# Computed distance to the site's neighbours and change in volume per atom of point defects in crystals that contain platinum

The following table reports calculated values of the distance to the site's neighbours and change in volume per atom for 13 point defects in crystals that contain platinum, obtained at the PBEsol level in VASP.

| crystal | crystal structure | defect | mean distance to neighbours (Å) | change in volume (%) |
|---|---|---|---|---|
| Pt2GeCO2 | Pc | F-doped, cell of 24 atoms | 1.89 | 6.7 |
| NiPtSi2 | P4mm | Fe-doped, cell of 32 atoms | 2.33 | −1.8 |
| Pt2NCl | P-4m2 | S-doped, cell of 32 atoms | 2.34 | −0.6 |
| BaPt | NiAs type | 12.5% Al | 2.46 | 3.1 |
| Fe3Ni5Pt4 | Pmmm | 25% Zn | 2.58 | −1.6 |
| Fe3Pt | Cu3Au type | 4.17% Mn | 2.62 | 0.6 |
| PdPt3Si2Ge2 | Pm | 25% Ga | 2.64 | −0.6 |
| ZrPtGe | half-Heusler | Ag-doped, cell of 24 atoms | 2.69 | 0.6 |
| PtSi | Pnma | 6.25% In | 2.74 | 1.6 |
| Pt | hcp | Ga-doped, cell of 36 atoms | 2.75 | −0.3 |
| PtIr3 | Pmmn | 12.5% Au | 2.76 | 0.4 |
| Pt3Ru5 | P-6m2 | 16.7% Au | 2.80 | 0.8 |
| AuPt | P4/mmm | In-doped, cell of 24 atoms | 2.86 | 0.6 |

Across the table, the distance to the site's neighbours and the change in volume per atom appear largely unrelated. The largest change in volume per atom in the set belongs to F-doped Pt2GeCO2 (6.7 %), and the smallest to Fe-doped NiPtSi2 (−1.8 %). Averaged over the 3 crystals that contain germanium, the change in volume per atom is 2.2 %, while the other crystals average 0.3 %.